## Minimum direct gap and ionisation energy of films with (11-20) faces from calculation

The table lists 10 films with (11-20) faces with their minimum direct gap and ionisation energy, calculated with RPBE+D3 in GPAW 26.7.0. The structures used here had first been relaxed with PBEsol.

```
crystal	crystal structure	film	minimum direct gap (eV)	ionisation energy (eV)
GaAlAs2(11-20)	R3m	6.0 Å	0.45	5.0
Sn(11-20)	R-3	7.0 Å, H-capped	0.86	4.5
GaIn2Sb3(11-20)	P3m1	9.0 Å	0.99	4.3
Al2SbP(11-20)	P3m1	12.3 Å	0.99	4.7
GaP(11-20)	wurtzite	5.7 Å	1.56	5.5
AlAs(11-20)	wurtzite	10.0 Å	1.78	5.4
Ag2IBr(11-20)	R3m	8.9 Å	1.87	5.8
CdZnS2(11-20)	R3m	7.9 Å	2.14	6.0
SrPbF4(11-20)	R-3m	8.3 Å	4.86	6.0
SrCaF4(11-20)	R-3m	7.9 Å	5.46	6.5
```

The minimum direct gap and the ionisation energy tend to rise together: a larger minimum direct gap usually means a higher ionisation energy. The tendency does not hold for GaIn2Sb3(11-20) and GaAlAs2(11-20). Although GaIn2Sb3(11-20) has the larger minimum direct gap, 0.99 eV compared with 0.45 eV, its ionisation energy of 4.3 eV is lower than the 5.0 eV of GaAlAs2(11-20). Of the crystals listed, 3 contain gallium. Their mean minimum direct gap is 1.00 eV, compared with 2.57 eV for the others. The minimum direct gap ranges from 0.45 eV for GaAlAs2(11-20) to 5.46 eV for SrCaF4(11-20).